## Crystals of space group P2 that contain silicon: computed lattice parameter a and formation energy

We calculated lattice parameter a and formation energy for 12 crystals of space group P2 that contain silicon with SevenNet-l3i5 in SevenNet, and the results are collected in the table below.

| crystal | a (Å) | formation energy (eV/atom) |
|---|---|---|
| ZrSiGeO6 | 5.3547 | -2.493 |
| ZrHfCoNi3Si4 | 5.3002 | -0.801 |
| HfSiGeO6 | 5.3474 | -2.556 |
| ZrMoSi4 | 4.7803 | -0.506 |
| HfSi2SnO8 | 5.3307 | -2.438 |
| TaNbVSi6 | 4.7157 | -0.476 |
| TiNbVSi6 | 4.7139 | -0.522 |
| ZrHfSiGeO8 | 4.8390 | -2.801 |
| TiTaVSi6 | 4.7168 | -0.497 |
| TiTaMoSi6 | 4.7322 | -0.515 |
| ZrHfSi2O8 | 5.2595 | -2.869 |
| NbVWSi6 | 4.6464 | -0.423 |

The lattice parameter a is largest for ZrSiGeO6, at 5.3547 Å, and smallest for NbVWSi6, at 4.6464 Å. Sorting by formation energy mostly sorts by lattice parameter a in reverse: crystals with a higher formation energy generally show a smaller lattice parameter a. ZrSiGeO6 and ZrHfSi2O8 are a case where it does not hold. ZrSiGeO6 has -2.493 eV/atom for formation energy and ZrHfSi2O8 has -2.869 eV/atom, yet the lattice parameter a of ZrSiGeO6 is larger, at 5.3547 Å against 5.2595 Å. Averaged over the 5 crystals that contain oxygen, the lattice parameter a is 5.2263 Å. The others average 4.8008 Å.